For each of 17 crystals of the NiAs type the table gives lattice parameter c and volume per atom from AM05 calculations run in SIESTA.

| crystal | c (Å) | volume per atom (Å³) |
|---|---|---|
| NbN | 5.82 | 10.649 |
| NiP | 4.82 | 12.089 |
| CoAs | 4.97 | 13.361 |
| NiSb | 5.07 | 16.958 |
| AuSn | 5.56 | 22.802 |
| CoSb | 5.12 | 16.364 |
| AlSb | 6.31 | 23.206 |
| PtSb | 5.45 | 20.881 |
| PbTe | 7.94 | 34.666 |
| CoP | 4.81 | 11.567 |
| AlN | 4.87 | 8.523 |
| MnTe | 6.23 | 21.867 |
| NiBi | 5.14 | 19.093 |
| InSn | 6.44 | 28.706 |
| MnBi | 5.64 | 21.863 |
| SiGe | 5.78 | 17.757 |
| NiAs | 4.96 | 13.983 |

Crystals with a larger volume per atom tend to have a larger lattice parameter c. Not every pair fits. Although the volume per atom of NiSb is larger than that of NbN (16.958 Å³, 10.649 Å³), its lattice parameter c, 5.07 Å, is smaller than the 5.82 Å of NbN. The series CoP 11.567 Å³, CoAs 13.361 Å³, CoSb 16.364 Å³ shows the volume per atom increasing steadily as the changing element moves down its group.